For 16 films with (110) faces, we calculated the surface energy and mean nearest-neighbour distance with SevenNet-0, using SevenNet 0.13.0. The results are collected in the following table.

```
crystal        crystal structure    film  surface energy (J/m²)  mean nearest-neighbour distance (Å)
Ir(110)                      fcc   4.1 Å                   2.62                                2.620
CrB4(110)                   Immm   7.2 Å                   2.40                                1.772
Al2CoRu(110)              P4/mmm   6.2 Å                   2.34                                2.481
AlN(110)             zinc blende   9.3 Å                   2.16                                1.860
Fe(110)                      fcc   7.4 Å                   1.94                                2.455
NiCu(110)                 P4/mmm   7.1 Å                   1.70                                2.463
Ti2CN(110)                P4/mmm  10.7 Å                   1.65                                2.091
CrSi2(110)                I4/mmm   8.7 Å                   1.60                                2.427
CoSi2(110)              fluorite   9.4 Å                   0.99                                2.275
HfO2(110)                 rutile  13.5 Å                   0.97                                2.020
MgSc(110)              CsCl type  12.6 Å                   0.85                                3.075
Al(110)                      fcc  11.4 Å                   0.71                                2.788
GaP(110)             zinc blende  13.6 Å                   0.69                                2.359
Al3Cu(110)                P4/mmm   7.9 Å                   0.68                                2.611
NiPdSiGe(110)               Pmm2   7.0 Å                   0.53                                2.443
LiGaS2(110)                I-42d   4.0 Å                   0.31                                2.352
```

Looking at the mean nearest-neighbour distance column, the values range from 1.772 Å for CrB4(110) up to 3.075 Å for MgSc(110). For these crystals, the surface energy and the mean nearest-neighbour distance appear to be unrelated.